This table contains 12 crystals that contain potassium. Their elastic constant C11, density and elastic constant C13 were computed in UPET with PET-MAD-S 1.6. The values of mean atomic mass were obtained from the formula, not from the calculations.

```
crystal     structure  C11 (GPa)  mean atomic mass (u)  density (g/cm³)  C13 (GPa)
K2AlF5         P4/mmm      64.19                 25.02            2.592       14.2
K2Na3I5        I4/mmm      25.41                 78.17            3.437        5.8
KHfPBr2         P-6m2      66.51                 81.67            4.404       16.5
K4BeAsP           R3m      33.16                 38.76            1.957        8.7
K2TaVO6        P4/mmm     402.98                 40.61            5.669       78.9
K6HgTe4        P6_3mc      29.56                 85.96            3.555       11.2
KTiS2           P-3m1     107.30                 37.77            3.053       27.8
K4CdAs2          R-3m      29.36                 59.81            2.587        7.3
KMg2GaS4        I-42m      99.10                 35.71            2.535       36.5
KNaI2            R-3m      24.56                 78.97            3.422       10.9
K4AsF            R-3m      25.15                 41.72            2.336       11.7
K2NaAu3Sb2       R-3m      36.91                116.95            6.614       16.5
```

Crystals with a higher elastic constant C13 tend to have a higher elastic constant C11 as well. An exception is found in K4AsF and K4BeAsP: the elastic constant C13 of K4AsF is higher (11.7 GPa against 8.7 GPa), yet its elastic constant C11 is lower (25.15 GPa against 33.16 GPa). For K2TaVO6 an elastic constant C13 of 78.9 GPa was obtained, the highest in the set, and for K2Na3I5 one of 5.8 GPa, the lowest.